Crystals that contain zirconium: minimum direct gap and formation energy

The table lists the minimum direct gap and formation energy of 10 crystals that contain zirconium. All values were calculated with MS2 in VASP.

| crystal | structure | minimum direct gap (eV) | formation energy (eV/atom) |
|---|---|---|---|
| ZrHfO4 | I4_1/a | 4.690 | -3.6607 |
| ZrHfO4 | Cmmm | 3.939 | -3.6311 |
| ZrO2 | fluorite | 4.061 | -3.6119 |
| Sr2ZrHfO6 | C2/m | 4.161 | -3.5274 |
| SrCaZr2O6 | I-42m | 4.109 | -3.4579 |
| BaCaZr2O6 | I-42m | 4.037 | -3.4572 |
| BaZr2PbO6 | P4mm | 3.604 | -3.0547 |
| CaZr2PbO6 | I-42m | 3.392 | -3.0347 |
| MgZrO3 | P4mm | 2.954 | -2.9525 |
| Zr3Si5C8 | P-4 | 0.613 | -0.0116 |

As a rule, a larger minimum direct gap goes with a lower formation energy in this table. Compare SrCaZr2O6 with ZrHfO4 (Cmmm). The minimum direct gap is larger for SrCaZr2O6 (4.109 eV against 3.939 eV). The formation energy is higher for SrCaZr2O6 (-3.4579 eV/atom against -3.6311 eV/atom). This runs against the tendency. The minimum direct gap ranges from 0.613 eV for Zr3Si5C8 to 4.690 eV for ZrHfO4 (I4_1/a). 3 crystals in the table contain hafnium. Their mean minimum direct gap is 4.263 eV. The mean for the other crystals is 3.253 eV.